**Films that contain tantalum: surface energy, work function, density of states near the Fermi level and mean nearest-neighbour distance**

Calculated with PBE in VASP, the surface energy, work function, density of states near the Fermi level and mean nearest-neighbour distance of 14 films that contain tantalum are summarized in the following table.

| crystal | crystal structure | film | surface energy (J/m²) | work function (eV) | DOS within 0.2 eV of the Fermi level (states/eV per atom) | mean nearest-neighbour distance (Å) |
|---|---|---|---|---|---|---|
| TaW2Mo2(010) | Fmm2 | 6.8 Å | 3.00 | 4.8 | 1.024 | 2.713 |
| TiTaSi4(100) | Amm2 | 5.3 Å | 1.90 | 4.6 | 0.656 | 2.496 |
| TaMnSi4(100) | C2/m | 15.6 Å | 1.49 | 4.6 | 0.461 | 2.495 |
| Ta2WMo2(010) | Cm | 9.1 Å | 2.79 | 4.6 | 0.870 | 2.697 |
| TaW2CN2(010) | Amm2 | 17.6 Å | 2.38 | 4.6 | 0.318 | 2.169 |
| HfTa2C3(10-10) | P-3m1 | 11.1 Å | 3.64 | 4.5 | 0.297 | 2.123 |
| TaWN2(100) | Imm2 | 8.8 Å | 2.20 | 4.4 | 0.363 | 2.141 |
| TaCoSb(110) | half-Heusler | 4.2 Å | 1.29 | 4.4 | 0.655 | 2.425 |
| TiTa(110) | CsCl type | 4.6 Å | 1.90 | 4.2 | 1.558 | 2.611 |
| TaNbCN(100) | Imm2 | 6.0 Å | 2.69 | 4.2 | 0.624 | 2.111 |
| Ta2Si(101) | I4/mcm | 5.9 Å | 2.58 | 3.9 | 0.897 | 2.575 |
| TaN(10-10) | P-62m | 15.1 Å | 3.27 | 3.9 | 0.369 | 2.048 |
| TaAl(11-20) | WC type | 5.9 Å | 2.03 | 3.8 | 0.732 | 2.750 |
| HfTaNbC3(110) | I4mm | 4.5 Å | 1.71 | 3.2 | 0.394 | 2.184 |

Comparing the surface energy with the mean nearest-neighbour distance across the table reveals no clear trend. Of all entries, HfTa2C3(10-10) has the highest surface energy (3.64 J/m²) and TaCoSb(110) the lowest (1.29 J/m²).